### Computed band gap, electron affinity and ionisation energy: films that contain sulfur

For this exercise we took 11 films that contain sulfur and calculated their band gap, electron affinity and ionisation energy with HSE06, using VASP. The results are in the table. The structures used here came from an earlier relaxation with PBEsol.

```
crystal,crystal structure,film,band gap (eV),electron affinity (eV),ionisation energy (eV)
CsSO2F(010),Pnma,12.6 Å,5.9,1.6,7.488
HgS(10-10),P3_221,8.3 Å,2.0,4.3,6.265
AgBiS2(11-20),R-3m,8.3 Å,2.5,3.2,5.652
MgS2(11-20),R-3m,9.8 Å,2.2,3.5,5.631
CdPbS2(100),Pmn2_1,5.8 Å,1.4,4.0,5.375
InTlS2(11-20),R-3m,5.8 Å,1.7,3.6,5.260
Ca2SF2(11-20),–,"10 Å, Ca at the surface",4.0,1.3,5.227
Pb3SeS2(11-20),P-3m1,8.4 Å,1.8,3.2,5.001
Ge2TeS(11-20),R3m,6.0 Å,0.9,4.1,4.932
PbSnS2(100),C2/m,20.6 Å,0.9,3.6,4.471
PbS(110),rock salt,14.6 Å,0.4,4.0,4.461
```

As a rule, a higher ionisation energy went along with a larger band gap in this table. The rule was a tendency, and it had exceptions. Not all crystals followed this. Compared with Ca2SF2(11-20), HgS(10-10) had a higher ionisation energy, 6.265 eV against 5.227 eV, and still a smaller band gap, 2.0 eV against 4.0 eV. The ionisation energy alone did not fix the band gap. For example, InTlS2(11-20) (5.260 eV) and Ca2SF2(11-20) (5.227 eV) were very close in ionisation energy, but their band gap values, 1.7 eV and 4.0 eV, were clearly apart.